Results for crystals of three elements: volume per atom and density

Calculations with PBE in VASP provided the volume per atom and density of the 11 crystals of three elements collected in the following table. The mean atomic mass follows from the formula of each compound and is included for reference, not as a calculated result.

| crystal | mean atomic mass (u) | volume per atom (Å³) | density (g/cm³) |
|---|---|---|---|
| Ga2InP3 (I-4m2) | 58 | 22.63 | 4.2 |
| Mg2Si3N (P6_3/mmc) | 24 | 15.02 | 2.7 |
| Sb2Te4O (F-43m) | 110 | 29.65 | 6.2 |
| Zn4Se3S (C2) | 66 | 22.75 | 4.8 |
| NaBe5H (Cm) | 10 | 12.88 | 1.3 |
| Mg2ZnO3 (Immm) | 27 | 9.80 | 4.6 |
| TaH3Br2 (R-3m) | 57 | 11.99 | 7.9 |
| ZrPdSi4 (P6/mmm) | 52 | 26.76 | 3.2 |
| Bi2Te2O (R-3m) | 138 | 27.68 | 8.3 |
| ZrTi2B3 (P6/mmm) | 37 | 15.37 | 4.0 |
| Bi6Te8Se (Cm) | 157 | 36.06 | 7.2 |

Of all the entries, Bi2Te2O shows the highest density (8.3 g/cm³), while NaBe5H shows the lowest density (1.3 g/cm³). The table shows a tendency for the mean atomic mass to increase along with the density, such that crystals with a higher density mostly have a higher mean atomic mass. Mg2ZnO3 and ZrPdSi4 do not follow the tendency. The density is 4.6 g/cm³ for Mg2ZnO3 and 3.2 g/cm³ for ZrPdSi4, so higher for Mg2ZnO3, while the mean atomic mass of Mg2ZnO3 (27 u) is lower than that of ZrPdSi4 (52 u). The lower density of ZrPdSi4 compared with Mg2ZnO3, despite its heavier atoms, follows from its greater volume per atom, 26.76 Å³ as opposed to 9.80 Å³. Density being mean atomic mass over volume per atom, the additional space more than compensates for the greater mass. Another exception concerns TaH3Br2, whose density of 7.9 g/cm³ is higher than the 6.2 g/cm³ of Sb2Te4O, while its mean atomic mass of 57 u is nonetheless lower than the 110 u of Sb2Te4O. The volume per atom of Sb2Te4O is 29.65 Å³, whereas that of TaH3Br2 is 11.99 Å³. Because density is the mean atomic mass divided by this volume, the more spacious arrangement of Sb2Te4O makes it the less dense crystal even though its atoms are heavier. Among the crystals in the table, 3 contain tellurium. Their mean density is 7.2 g/cm³, compared with 4.1 g/cm³ for the remainder.